For 12 crystals that contain molybdenum, densities of states near the Fermi level were calculated with LDA, using VASP. The results are tabulated below. The crystal structures used here had been relaxed with PBE. The mass column is derived from the formula alone.

```
crystal     structure  DOS within 0.2 eV of the Fermi level (states/eV per atom)  mean atomic mass (u)
ZrMoS8           P422                                                       0.32                    44
NbWMo2           Cmm2                                                       0.49                   117
RuMoN2           Pnnm                                                       0.78                    56
CoNi2Mo         F-43m                                                       1.25                    68
ZrMoSe8          P422                                                       0.31                    82
W3Mo2            C2/m                                                       0.53                   149
TiMoSi2Ge2       F222                                                       0.49                    58
FeMo           P4/mmm                                                       0.94                    76
Ti2WMoCN         Imm2                                                       0.82                    67
HfMoN2          P-6m2                                                       0.45                    76
MoGe           P6/mmm                                                       0.61                    84
MoP2             C2/m                                                       0.25                    53
```

Density of states near the Fermi level is highest for CoNi2Mo, at 1.25 states/eV per atom, and lowest for MoP2, at 0.25 states/eV per atom. The table gives no clear connection between mean atomic mass and density of states near the Fermi level. The mean atomic mass of CoNi2Mo and Ti2WMoCN is almost equal, 68 u and 67 u. Their density of states near the Fermi level differs clearly: 1.25 states/eV per atom against 0.82 states/eV per atom.